# Data on lattice parameter a and formation energy for crystals of space group R-3c that contain platinum

The table lists lattice parameter a and formation energy for 7 crystals of space group R-3c that contain platinum, calculated with PBE+U in VASP.

```
crystal    a (Å)  formation energy (eV/atom)
Ba3MnPtO6  10.21                      -2.416
Ba3VPtO6   10.16                      -2.418
Sr3MnPtO6   9.75                      -2.465
CaMn3PtO6   9.33                      -1.835
Ca3MnPtO6   9.33                      -2.499
Ca3VPtO6    9.29                      -2.496
Gd2Al3Pt6   8.12                      -1.030
```

The data give no consistent trend of lattice parameter a with formation energy.